**Crystals that contain arsenic, minimum direct gap and effective hole mass**

I ran LMBJ calculations in VASP for 7 crystals that contain arsenic, and the table collects their minimum direct gap and effective hole mass. Structure relaxation was done earlier with r2SCAN, and I kept those structures here.

```
crystal	structure	minimum direct gap (eV)	hole mass (mₑ)
In3As2P	I-4m2	0.83	0.2
AlGa2Sb2As	Imm2	1.26	0.2
AlGaInAs3	Imm2	1.36	0.2
Al3Sb2As	Imm2	1.72	0.3
Al3As2P	I-4m2	2.49	0.3
AlGa2AsP2	Imm2	2.57	0.3
BaHfAs2O8	P-3m1	6.00	2.6
```

Of all entries, BaHfAs2O8 has the largest minimum direct gap, at 6.00 eV, and In3As2P has the smallest, at 0.83 eV. Where the minimum direct gap is larger, the effective hole mass is usually larger too.